Below are volume per atom and density for 8 crystals of two elements. All values come from PBEsol+D3(BJ)+ATM calculations run in GPAW 26.7.0.

| crystal | volume per atom (Å³) | density (g/cm³) |
|---|---|---|
| MgSi (P4/mmm) | 16.3 | 2.7 |
| Al3Cu2 (P-3m1) | 14.2 | 4.9 |
| HfC (NiAs type) | 12.1 | 13.1 |
| BP (zinc blende) | 11.3 | 3.1 |
| CuO (Cccm) | 10.6 | 6.2 |
| MgB2 (P6/mmm) | 9.3 | 2.7 |
| NbB2 (P6/mmm) | 8.9 | 7.1 |
| TiB2 (P6/mmm) | 8.2 | 4.7 |

Knowing the volume per atom of a crystal in this table says little about its density. Density is the mean atomic mass divided by the volume per atom. With mass in u and volume in Å³, multiplying by 1.6605 gives g/cm³. The mean volume per atom is 9.4 Å³ among the 4 crystals that contain boron and 13.3 Å³ among the others.